# Crystals of space group Immm, density of states near the Fermi level, shear modulus and density

I calculated the density of states near the Fermi level, shear modulus and density of 7 crystals of space group Immm with PBEsol in the unnamed plane-wave code, and the table below lists the results.

```
crystal   DOS within 0.2 eV of the Fermi level (states/eV per atom)  shear modulus (GPa)  density (g/cm³)
PdRh2                                                           1.7               123.70            12.49
VNi2                                                            0.8                98.98             8.48
Ba3LaAs2                                                        0.8                17.48             5.79
V3CN2                                                           0.7               185.95             6.24
Nb2CoSi2                                                        0.6               137.08             7.21
Sc2AlSi2                                                        0.5                71.04             3.35
MoB4                                                            0.1               252.16             5.52
```

- Of all rows, PdRh2 shows the highest density, at 12.49 g/cm³. The lowest density belongs to Sc2AlSi2, at 3.35 g/cm³.
- On the whole the density of states near the Fermi level goes up with the density, with some exceptions.
- One exception is Nb2CoSi2: its density is higher than that of Ba3LaAs2 (7.21 g/cm³ against 5.79 g/cm³), yet its density of states near the Fermi level is lower (0.6 states/eV per atom against 0.8 states/eV per atom).